## Mean nearest-neighbour distance and band gap of films that contain lead: calculated values

The table below lists the mean nearest-neighbour distance and band gap of 10 films that contain lead, as they were calculated with PBE in VASP 6.6.1.

```
crystal          crystal structure                     film  mean nearest-neighbour distance (Å)  band gap (eV)
PbTe(001)                rock salt                   16.4 Å                                3.162            0.9
K2Pb2SbP(11-20)               P3m1                    6.7 Å                                2.979            0.5
Hf5Sn6Pb4(0001)                  –  13 Å, Pb at the surface                                2.970            0.0
Pb2TeS(11-20)                 R-3m                    6.7 Å                                2.968            0.0
Ge2PbTe3(11-20)                  –  13 Å, Pb at the surface                                2.911            0.5
Pb3TeSe2(100)                 Immm                    4.5 Å                                2.895            1.2
Pb5Se4S(010)                  Immm                    6.2 Å                                2.808            1.3
CdPbTeSe(11-20)                R3m                    8.7 Å                                2.703            1.7
PbSb2O6(11-20)               P-31m                    5.4 Å                                1.990            2.5
WPbO4(001)                  I4_1/a                    9.2 Å                                1.937            3.3
```

- Of all the crystals listed, PbTe(001) had the largest mean nearest-neighbour distance and WPbO4(001) the smallest.
- In most cases, a crystal with a larger mean nearest-neighbour distance than another had a smaller band gap.
- This did not hold for PbTe(001) and Pb2TeS(11-20). The mean nearest-neighbour distance of PbTe(001) was larger (3.162 Å against 2.968 Å), while its band gap was larger (0.9 eV against 0.0 eV).